# Elastic constant C12, Young's modulus and elastic constant C33 of crystals that contain aluminium, a worked exercise

Consider the following 8 crystals that contain aluminium. Their elastic constant C12, Young's modulus and elastic constant C33 were calculated using MACE 0.3.16 at the MACE-MPA-0 level, and the results are given in the table.

<table>
<tr><th>crystal</th><th>C12 (GPa)</th><th>Young's modulus (GPa)</th><th>C33 (GPa)</th></tr>
<tr><td>MgAl (R-3m)</td><td>39</td><td>62.8</td><td>106</td></tr>
<tr><td>LiAlAg2 (P4/mmm)</td><td>61</td><td>63.4</td><td>82</td></tr>
<tr><td>Al4Ag3 (R3m)</td><td>63</td><td>72.3</td><td>142</td></tr>
<tr><td>CaLaAlO4 (I4mm)</td><td>88</td><td>222.7</td><td>237</td></tr>
<tr><td>Y6AlGaN8 (P3m1)</td><td>102</td><td>95.7</td><td>99</td></tr>
<tr><td>SrTiAl2O6 (P-3m1)</td><td>108</td><td>143.0</td><td>306</td></tr>
<tr><td>SrHfAl2O6 (P-3m1)</td><td>109</td><td>156.5</td><td>302</td></tr>
<tr><td>Y4AlN5 (R-3m)</td><td>126</td><td>219.8</td><td>342</td></tr>
</table>

No crystal in the table exceeds the elastic constant C12 of Y4AlN5, which is 126 GPa, and none falls below that of MgAl, which is 39 GPa. Crystals with a higher elastic constant C12 tend, on the whole, to have a higher elastic constant C33 as well. Compare Y6AlGaN8 with Al4Ag3: Y6AlGaN8 has the higher elastic constant C12, 102 GPa as against 63 GPa, and yet its elastic constant C33 (99 GPa) is lower than that of Al4Ag3 (142 GPa).